# A table of elastic constant C13 and density for crystals of space group P4mm that contain copper

Each row of the table below is one of 11 crystals of space group P4mm that contain copper. The columns give the elastic constant C13 and density, which we calculated with PET-OMat-S in UPET 0.3.1.

\begin{tabular}{lrr}
\hline
crystal & C13 (GPa) & density (g/cm³) \\
\hline
TaCuRhRu & 152 & 12.84 \\
Co3Cu3Pt2 & 142 & 12.51 \\
TiNiCuW & 165 & 10.71 \\
Al2Ni2CuPt & 159 & 9.42 \\
AlGaCo2Cu2Ru2 & 159 & 9.02 \\
Cu2Ru2SbAs & 108 & 8.85 \\
Al3Co3CuPt & 150 & 8.79 \\
TiCoCuAg & 112 & 8.14 \\
Fe2Cu2AsP & 88 & 7.64 \\
Al3Ni2Cu3 & 114 & 6.41 \\
Cu2GeAsP & 49 & 5.64 \\
\hline
\end{tabular}

As a rule, a higher elastic constant C13 went along with a higher density in this table. The rule was a tendency, and it had exceptions. The trend did not hold for every pair. AlGaCo2Cu2Ru2 had the higher elastic constant C13 (159 GPa against 142 GPa), yet its density (9.02 g/cm³) was lower than that of Co3Cu3Pt2 (12.51 g/cm³). The highest elastic constant C13 in the table belonged to TiNiCuW, with 165 GPa, and the lowest to Cu2GeAsP, with 49 GPa.